The table holds 8 point defects in crystals that contain tellurium. It lists their defect formation energy, gap between filled and empty levels and outward shift of the neighbours. The unnamed code was used to compute these with PBE.

```
crystal     crystal structure                                                                  defect  defect formation energy (eV)  gap between filled and empty levels (eV)  mean outward shift of neighbours (Å)
Be3CdTe2S2                R3m                       Cd-on-Te antisite (site 1 of 2), cell of 32 atoms                         3.916                                       0.2                                 0.151
SnPbTeS                   R3m                                     Te-on-Sn antisite, cell of 28 atoms                         1.617                                       0.1                                 0.028
NaAgTe                 P4/nmm                                            Na vacancy, cell of 23 atoms                         1.706                                       0.0                                -0.042
Ge4Te3S                    Cm                                      Ge-on-S antisite, cell of 32 atoms                         1.473                                       0.0                                -0.043
SnPbTe2                  C2/m                                     Sn-on-Pb antisite, cell of 32 atoms                         0.253                                       0.3                                -0.049
Cd8TeSe3S4                 Pm                              Se vacancy (site 1 of 3), cell of 31 atoms                         2.802                                       0.4                                -0.265
Cd2TeSe                   R3m  Te vacancy, −1.2% biaxial strain in the (0001) plane, cell of 27 atoms                         1.781                                       0.9                                -0.374
ZnCdTe2                   R3m                    Te vacancy (next to 3 Cd and 1 Zn), cell of 27 atoms                         1.991                                       1.2                                -0.385
```

Split the table by whether the crystals contain cadmium. The 4 that do have a mean gap between filled and empty levels of 0.7 eV. The rest have 0.1 eV. Crystals with a larger gap between filled and empty levels mostly have a smaller outward shift of the neighbours. This is a tendency, not a strict rule. An exception: the Cd-on-Te antisite in Be3CdTe2S2 has a gap between filled and empty levels of 0.2 eV, above the 0.0 eV of the Ge-on-S antisite in Ge4Te3S. Its outward shift of the neighbours, 0.151 Å, is larger than the -0.043 Å of the Ge-on-S antisite in Ge4Te3S.